The table lists formation energy, band gap and density for 9 crystals that contain oxygen, all calculated with PBE in VASP.

\begin{tabular}{lrrrr}
\hline
crystal & structure & formation energy (eV/atom) & band gap (eV) & density (g/cm³) \\
\hline
ReWO6 & Fm-3m & -1.8667 & 0.0 & 6.976 \\
MgCr2O4 & I4\_1/amd & -2.2511 & 1.5 & 4.327 \\
Cu2SnO3 & Cc & -0.7662 & 0.2 & 5.523 \\
Mg2CdO3 & P3m1 & -2.0511 & 1.0 & 4.220 \\
Cd3BiO8 & R-3m & -0.1958 & 0.0 & 5.178 \\
YAl3O6 & R3 & -3.0836 & 4.9 & 4.467 \\
BaSrCaMgSn2O8 & P3m1 & -2.2005 & 2.0 & 4.989 \\
Al3Ga4InO12 & P-3m1 & -2.1046 & 2.2 & 5.230 \\
HfRuPb2O6 & P4/mmm & -1.7366 & 0.0 & 9.708 \\
\hline
\end{tabular}

- Cd3BiO8 has the highest formation energy, at −0.1958 eV/atom. YAl3O6 has the lowest, at −3.0836 eV/atom.
- The formation energy broadly runs against the band gap: a larger band gap usually comes with a lower formation energy.
- Cu2SnO3 goes against this: its band gap is larger than that of ReWO6 (0.2 eV against 0.0 eV), yet its formation energy of −0.7662 eV/atom is higher than the −1.8667 eV/atom of ReWO6.

Whether every crystal here can be made is not something these calculations show. Some are purely on paper.